### Results for crystals of space group Fd-3m: volume per atom and formation energy

The table lists volume per atom and formation energy for 7 crystals of space group Fd-3m. I calculated every value with PBE, running VASP 6.6.1.

| crystal | volume per atom (Å³) | formation energy (eV/atom) |
|---|---|---|
| FeO2 | 10.61 | −1.12 |
| Hg2Pt2O7 | 12.54 | −0.43 |
| Ta6Ni6C | 13.49 | −0.36 |
| V3Ni2WC | 12.07 | −0.23 |
| Ga3Ni2Ge | 14.78 | −0.13 |
| AlCu | 13.78 | −0.08 |
| Fe4Ni2C | 10.54 | 0.08 |

In terms of volume per atom, the range runs from 10.54 Å³ for Fe4Ni2C up to 14.78 Å³ for Ga3Ni2Ge. As far as this table goes, knowing the volume per atom tells you little about the formation energy. FeO2 and Fe4Ni2C have nearly the same volume per atom (10.61 Å³ and 10.54 Å³), but clearly different values of the formation energy: −1.12 eV/atom against 0.08 eV/atom.